## Band gap and bulk modulus of crystals that contain oxygen

Calculations with LDA in the unnamed code provide the band gap and bulk modulus of the 11 crystals that contain oxygen shown in the table below.

| crystal | structure | band gap (eV) | bulk modulus (GPa) |
|---|---|---|---|
| K2SO4 | Pnma | 5.7 | 42 |
| ScAlMgO4 | R3m | 4.5 | 186 |
| Bi4Ge3O12 | I-43d | 3.6 | 65 |
| MgO | P6_3/mmc | 3.5 | 142 |
| CaSnO3 | R-3 | 3.2 | 140 |
| SrO | P6_3/mmc | 2.6 | 83 |
| SrO2 | I4/mmm | 2.5 | 100 |
| BaTiO3 | R3m | 2.1 | 147 |
| BaTiO3 | Amm2 | 2.0 | 148 |
| MgZnO2 | P3m1 | 1.8 | 143 |
| LaZnSbO | P4/nmm | 0.0 | 69 |

The band gap ranges from 0.0 eV for LaZnSbO to 5.7 eV for K2SO4. No clear relation between the bulk modulus and the band gap is evident in this table.